## Computed ionisation energy, mean nearest-neighbour distance and electron affinity of sheets that contain magnesium

Each row is one of 6 sheets that contain magnesium. The columns hold ionisation energy, mean nearest-neighbour distance and electron affinity. The values come from PBE+D3(BJ) calculations run in the unnamed code.

```
crystal                    form  ionisation energy (eV)  mean nearest-neighbour distance (Å)  electron affinity (eV)
MgAu2SiS4              2 layers                     5.3                                2.234                     3.6
MgSn2O3                2 layers                     4.1                                2.112                     3.6
MgSbSe3                3 layers                     5.9                                2.561                     5.0
MgCl2      parallel, Cl over Cl                     8.2                                2.506                     2.3
MgCdI4             single layer                     6.3                                2.941                     4.0
MgCdCl4            single layer                     7.9                                2.546                     3.7
```

A larger mean nearest-neighbour distance tends to go with a larger electron affinity. Compare MgCl2 with MgSn2O3. The mean nearest-neighbour distance of MgCl2, 2.506 Å, is larger than the 2.112 Å of MgSn2O3. The electron affinity of MgCl2, 2.3 eV, is smaller than the 3.6 eV of MgSn2O3. This goes against the tendency. The mean nearest-neighbour distance ranges from 2.112 Å for MgSn2O3 to 2.941 Å for MgCdI4. MgSbSe3 and MgCdCl4 are close in mean nearest-neighbour distance (2.561 Å and 2.546 Å). They are far apart in electron affinity (5.0 eV and 3.7 eV).